## Values of volume per atom and density obtained for crystals of space group P-6m2

The table below lists the volume per atom and density of 11 crystals of space group P-6m2, as calculated with r2SCAN in VASP.

| crystal | volume per atom (Å³) | density (g/cm³) |
|---|---|---|
| Sr7Mg | 51.44 | 2.6 |
| Sc7Ti | 23.79 | 3.2 |
| Si5Sn | 22.28 | 3.2 |
| Au2PdSn | 20.76 | 12.4 |
| AgPd2Sn | 19.57 | 9.3 |
| TiNb | 17.89 | 6.5 |
| BaCaO2 | 17.07 | 5.1 |
| Y2CuAgO4 | 15.92 | 5.4 |
| NiCu6Pt | 11.94 | 11.0 |
| HfAlRu3N3 | 11.75 | 9.7 |
| W5MoN6 | 10.24 | 14.9 |

The density ranged from 2.6 g/cm³ for Sr7Mg to 14.9 g/cm³ for W5MoN6. On the whole, where the density was higher, the volume per atom was smaller. This tendency did not hold for Au2PdSn and Y2CuAgO4. Although Au2PdSn had the higher density (12.4 g/cm³ against 5.4 g/cm³), its volume per atom of 20.76 Å³ was larger than the 15.92 Å³ of Y2CuAgO4. Au2PdSn was the denser of the two even though its volume per atom was larger than that of Y2CuAgO4. The reason was that its atoms were heavier on average, 154.77 u against 51.65 u.